**Oxygen-doped crystals compared by distance to the site's neighbours and substitution energy**

Collected here are 11 oxygen-doped crystals together with their distance to the site's neighbours and substitution energy, as calculated in VASP 6.6.1 with PBEsol.

```json
[
  {"crystal": "Na3N", "crystal structure": "P6/mmm", "defect": "O-doped, cell of 32 atoms", "mean distance to neighbours (Å)": 2.52, "substitution energy (eV)": -4.1},
  {"crystal": "NaF", "crystal structure": "rock salt", "defect": "O-doped, cell of 32 atoms", "mean distance to neighbours (Å)": 2.35, "substitution energy (eV)": 4.6},
  {"crystal": "TaWMoN3", "crystal structure": "P3m1", "defect": "O-doped, cell of 24 atoms", "mean distance to neighbours (Å)": 2.33, "substitution energy (eV)": -0.4},
  {"crystal": "HfTiN2", "crystal structure": "P4/mmm", "defect": "O-doped, cell of 32 atoms", "mean distance to neighbours (Å)": 2.31, "substitution energy (eV)": -1.6},
  {"crystal": "GaIn2P3", "crystal structure": "I-4m2", "defect": "O-doped, cell of 30 atoms", "mean distance to neighbours (Å)": 2.26, "substitution energy (eV)": -1.2},
  {"crystal": "TaMoN2", "crystal structure": "P-3m1", "defect": "O-doped, cell of 36 atoms", "mean distance to neighbours (Å)": 2.23, "substitution energy (eV)": -0.8},
  {"crystal": "V5SiB2", "crystal structure": "I4/mcm", "defect": "O-doped, cell of 32 atoms", "mean distance to neighbours (Å)": 2.11, "substitution energy (eV)": -0.7},
  {"crystal": "HfTi3N2", "crystal structure": "Amm2", "defect": "O-doped, cell of 24 atoms", "mean distance to neighbours (Å)": 2.10, "substitution energy (eV)": -1.4},
  {"crystal": "ScCrC2", "crystal structure": "P6_3/mmc", "defect": "O-doped, cell of 32 atoms", "mean distance to neighbours (Å)": 2.06, "substitution energy (eV)": -3.0},
  {"crystal": "AlGa3PN3", "crystal structure": "P3m1", "defect": "O-doped, cell of 32 atoms", "mean distance to neighbours (Å)": 2.05, "substitution energy (eV)": -0.9},
  {"crystal": "V3Ga3N8", "crystal structure": "P-6", "defect": "O-doped, cell of 28 atoms", "mean distance to neighbours (Å)": 1.89, "substitution energy (eV)": -2.3}
]
```

For these crystals, there is no evident connection between the distance to the site's neighbours and the substitution energy. The 3 crystals that contain gallium have a mean distance to the site's neighbours of 2.07 Å, against 2.25 Å for the others. The largest distance to the site's neighbours belongs to O-doped Na3N (2.52 Å) and the smallest to O-doped V3Ga3N8 (1.89 Å). The defect energies are for neutral defects, with atoms exchanged with the pure elements.